Calculations with SevenNet-0+D3(BJ) in SevenNet provided the volume per atom, formation energy and density of the 13 crystals that contain tantalum listed here. Only the chemical formula is needed for the mean atomic mass, so it is not a result of the calculations.

```
crystal      structure  mean atomic mass (u)  volume per atom (Å³)  formation energy (eV/atom)  density (g/cm³)
TaNbSb2             Pc                   129                20.392                       −0.06            10.53
TaNb3As4O20         Pm                    39                16.243                       −1.91             3.94
Ta3NbAs4O20         Pm                    45                16.128                       −2.01             4.62
TaAsO5            Pnma                    48                16.074                       −2.05             4.96
SrTaNO2           P4mm                    63                13.363                       −2.48             7.82
TaNbO5              P1                    51                13.186                       −2.65             6.37
Ba2TaBiO6        Fm-3m                    76                16.138                       −2.65             7.83
K2TaNbO6          P4mm                    45                13.086                       −2.65             5.69
TaSbF8            P2/m                    45                14.835                       −2.70             5.09
LiTaO3            R-3c                    47                10.711                       −2.78             7.31
Ta2O5               Cm                    63                12.993                       −2.82             8.07
YScTaNbO8           P2                    45                12.345                       −3.21             6.00
La2LuTaO7         Cmmm                    68                14.427                       −3.40             7.80
```

TaNbSb2 shows the largest volume per atom in the table, 20.392 Å³, while LiTaO3 shows the smallest, 10.711 Å³. Crystals with a larger volume per atom mostly have a higher formation energy as well. The tendency fails for La2LuTaO7 and K2TaNbO6. Although La2LuTaO7 has the larger volume per atom, 14.427 Å³ against 13.086 Å³, its formation energy of −3.40 eV/atom is lower than the −2.65 eV/atom of K2TaNbO6. Ba2TaBiO6 is also an exception: its volume per atom is larger than that of TaAsO5 (16.138 Å³ against 16.074 Å³), yet its formation energy is lower (−2.65 eV/atom against −2.05 eV/atom).